### Crystals of space group Pm compared by volume per atom and density

This section collects volume per atom and density for 19 crystals of space group Pm. The values are results of PBEsol calculations carried out with VASP 6.6.1.

```
crystal        volume per atom (Å³)  density (g/cm³)
TiTaWN3                       10.04            12.53
InAu                          21.02            12.32
NiPtGe2                       14.70            11.27
InAg9AuSn                     17.51            11.08
Nb2CoCu                       14.02             9.13
Zr2HfPb3O9                    14.33             8.70
Fe2Te3S                       18.62             7.83
TiNiMo2Ge8                    15.71             7.75
InSbTe2S                      28.79             6.04
Al2Ga3InN6                    11.70             5.47
Cu3AgSb4S8                    20.61             5.25
Ba2Sc4ZrTiO12                 12.46             5.24
Si2GeSnC4                     12.06             5.09
Zn2Cd2TeS3                    24.01             5.01
Ga6Sb2AsP3                    23.16             4.96
ScGa2BN4                      10.60             4.92
Al6AsN5                       12.02             3.53
Si12GeC3                      16.09             2.87
Ca4Cl5F3                      19.08             2.86
```

In this table, the volume per atom and the density show no clear relation to each other. Throughout this report, density is obtained as the mean atomic mass divided by the volume per atom, using u and Å³, and then multiplied by 1.6605 to express it in g/cm³. A similar volume per atom does not imply a similar density here. For InAu the volume per atom is 21.02 Å³ and the density 12.32 g/cm³, for Cu3AgSb4S8 the volume per atom is 20.61 Å³ and the density 5.25 g/cm³. Not every crystal considered here is necessarily one that can be made. The calculations do not decide this, and some of the structures exist only on paper.